The table below lists minimum direct gap and ionisation energy for 6 films that contain lithium. All values were calculated with PBEsol+D3(BJ) in GPAW. The geometries used here come from earlier relaxations with PBE.

| crystal | crystal structure | film | minimum direct gap (eV) | ionisation energy (eV) |
|---|---|---|---|---|
| LiCdAs(110) | half-Heusler | 8.9 Å | 0.481 | 4.248 |
| NaLi2Bi(0001) | – | 8 Å, Na at the surface | 0.160 | 1.968 |
| LiCuCl2(11-20) | P3m1 | 5.8 Å | 2.365 | 4.731 |
| LiBC5(010) | Amm2 | 11.5 Å | 1.136 | 5.048 |
| Li2AlGaO4(010) | C2/m | 7.2 Å | 2.553 | 5.856 |
| Li3Bi(0001) | – | 8 Å, Li at the surface | 0.982 | 3.126 |

The minimum direct gap ranges from 0.160 eV for NaLi2Bi(0001) to 2.553 eV for Li2AlGaO4(010). As a general tendency, the ionisation energy is higher in crystals whose minimum direct gap is larger. LiCuCl2(11-20) and LiBC5(010) go against this trend: LiCuCl2(11-20) has the larger minimum direct gap of the two (2.365 eV against 1.136 eV), yet its ionisation energy is lower (4.731 eV against 5.048 eV).